Below are the maximum shift of a host atom and defect formation energy for 10 hydrogen interstitials in crystals that contain tellurium. All values were calculated with PET-OMat-S using UPET 0.3.1.

| crystal | crystal structure | defect | max. shift of a host atom (Å) | defect formation energy (eV) |
|---|---|---|---|---|
| MgZn5Te3Se3 | P3m1 | H interstitial, cell of 37 atoms | 0.533 | 0.9 |
| ScAlTeC | R3m | H interstitial, cell of 29 atoms | 0.170 | -0.5 |
| CoTe2 | Pnnm | H interstitial, cell of 25 atoms | 0.121 | 0.9 |
| Al2TeC | R3m | H interstitial, cell of 29 atoms | 0.817 | -0.3 |
| NiTe | NiAs type | H interstitial, cell of 33 atoms | 0.381 | 0.9 |
| ZnTe | zinc blende | H interstitial, cell of 33 atoms | 1.106 | 1.6 |
| Na2Cu2TeO6 | C2/m | H interstitial, cell of 34 atoms | 0.479 | -0.4 |
| Zn2Cd3Te3S2 | R3m | H interstitial, cell of 31 atoms | 0.841 | 0.7 |
| NiSbTe4 | P2/m | H interstitial, cell of 25 atoms | 0.521 | 0.6 |
| AlCuTe2 | R-3m | H interstitial, cell of 29 atoms | 0.401 | 0.8 |

The maximum shift of a host atom ranges from 0.121 Å for the H interstitial in CoTe2 to 1.106 Å for the H interstitial in ZnTe. No clear connection between maximum shift of a host atom and defect formation energy appears among the crystals listed. For the 3 crystals that contain zinc, the maximum shift of a host atom averages 0.827 Å. The other crystals average 0.413 Å. The defects are neutral, and their energies are for atoms exchanged with the pure elements.